We consider 8 crystals with the rutile structure that contain hydrogen. For each of them, volume per atom and lattice parameter c were calculated with r2SCAN, using GPAW 26.7.0.

| crystal | volume per atom (Å³) | c (Å) |
|---|---|---|
| BeH2 | 5.7 | 2.304 |
| TiH2 | 8.1 | 3.034 |
| ZnH2 | 8.4 | 2.706 |
| MgH2 | 10.1 | 3.000 |
| CdH2 | 11.5 | 3.114 |
| CaH2 | 15.6 | 3.651 |
| PbH2 | 16.0 | 3.776 |
| BaH2 | 25.2 | 4.388 |

There is a general trend between the lattice parameter c and the volume per atom. It is not strict, but a larger lattice parameter c mostly means a larger volume per atom. An exception to the trend: TiH2 has a larger lattice parameter c than ZnH2 (3.034 Å against 2.706 Å), but a smaller volume per atom (8.1 Å³ against 8.4 Å³). Look at BeH2 5.7 Å³, MgH2 10.1 Å³, CaH2 15.6 Å³. The crystals differ only in one element, which descends its group. The volume per atom increases throughout.